This table reports calculated density and volume per atom for 7 crystals of space group R3m. The calculations were made with PBEsol+D3(BJ) in VASP.

| crystal | density (g/cm³) | volume per atom (Å³) |
|---|---|---|
| LiAlSe2 | 3.65 | 21.796 |
| Al2TeSe | 4.14 | 26.127 |
| ZnCdAsCl | 4.69 | 25.523 |
| AlCuSe2 | 4.95 | 20.831 |
| AlInSbAs | 5.05 | 27.812 |
| BiSbTe3 | 7.68 | 30.863 |
| Hg2TeSe | 8.22 | 30.692 |

The table shows a general trend of higher densities in crystals with larger volumes per atom. Al2TeSe does not fit this tendency: its volume per atom is larger than that of AlCuSe2 (26.127 Å³ against 20.831 Å³), yet its density is lower (4.14 g/cm³ against 4.95 g/cm³).

The density of a crystal equals its mean atomic mass divided by its volume per atom. With the mass in u and the volume in Å³, multiplying by 1.6605 gives the density in g/cm³. Taking the 3 crystals that contain tellurium as a group, I obtain a mean volume per atom of 29.227 Å³, against 23.991 Å³ for all other entries.